Below are maximum shift of a host atom and gap between filled and empty levels of 10 point defects in crystals that contain tellurium. None of the values is measured. They were computed in VASP 6.6.1 with r2SCAN+D3(BJ).

```json
[
  {"crystal": "WTeSe", "crystal structure": "P6_3mc", "defect": "Te-on-Se antisite, cell of 24 atoms", "max. shift of a host atom (Å)": 0.1, "gap between filled and empty levels (eV)": 0.908},
  {"crystal": "In2TeSe", "crystal structure": "P-3m1", "defect": "In interstitial, cell of 33 atoms", "max. shift of a host atom (Å)": 0.3, "gap between filled and empty levels (eV)": 0.000},
  {"crystal": "ScSb3Te4Se2", "crystal structure": "Pm", "defect": "Sb-on-Te antisite (site 1 of 4), cell of 30 atoms", "max. shift of a host atom (Å)": 0.2, "gap between filled and empty levels (eV)": 0.000},
  {"crystal": "WMoTe2SeS", "crystal structure": "Cm", "defect": "Se-on-S antisite (site 1 of 2), cell of 24 atoms", "max. shift of a host atom (Å)": 0.0, "gap between filled and empty levels (eV)": 0.799},
  {"crystal": "Ga4TeSe3", "crystal structure": "P3m1", "defect": "Se vacancy (site 2 of 3), cell of 31 atoms", "max. shift of a host atom (Å)": 0.1, "gap between filled and empty levels (eV)": 0.419},
  {"crystal": "BiSbTe2Se", "crystal structure": "P2/m", "defect": "Sb interstitial, cell of 31 atoms", "max. shift of a host atom (Å)": 2.7, "gap between filled and empty levels (eV)": 0.000},
  {"crystal": "BiSb5Te9", "crystal structure": "P3m1", "defect": "Te vacancy (site 1 of 9), cell of 44 atoms", "max. shift of a host atom (Å)": 0.2, "gap between filled and empty levels (eV)": 0.094},
  {"crystal": "Te", "crystal structure": "P3_221", "defect": "C interstitial, cell of 28 atoms", "max. shift of a host atom (Å)": 1.4, "gap between filled and empty levels (eV)": 0.000},
  {"crystal": "BiSb5Te5S4", "crystal structure": "Cm", "defect": "Sb vacancy (site 4 of 5), cell of 29 atoms", "max. shift of a host atom (Å)": 0.7, "gap between filled and empty levels (eV)": 0.000},
  {"crystal": "Sb2Te3", "crystal structure": "R-3m", "defect": "Te interstitial, cell of 36 atoms", "max. shift of a host atom (Å)": 1.5, "gap between filled and empty levels (eV)": 0.266}
]
```

The maximum shift of a host atom and the gap between filled and empty levels tend to move in opposite directions. Crystals with a larger maximum shift of a host atom mostly have a smaller gap between filled and empty levels. The Te interstitial in Sb2Te3 goes against this trend. Its maximum shift of a host atom is larger than that of the Sb-on-Te antisite in ScSb3Te4Se2, 1.5 Å against 0.2 Å. Yet its gap between filled and empty levels is larger, 0.266 eV against 0.000 eV. The 5 crystals that contain antimony have a mean gap between filled and empty levels of 0.072 eV. The others average 0.425 eV.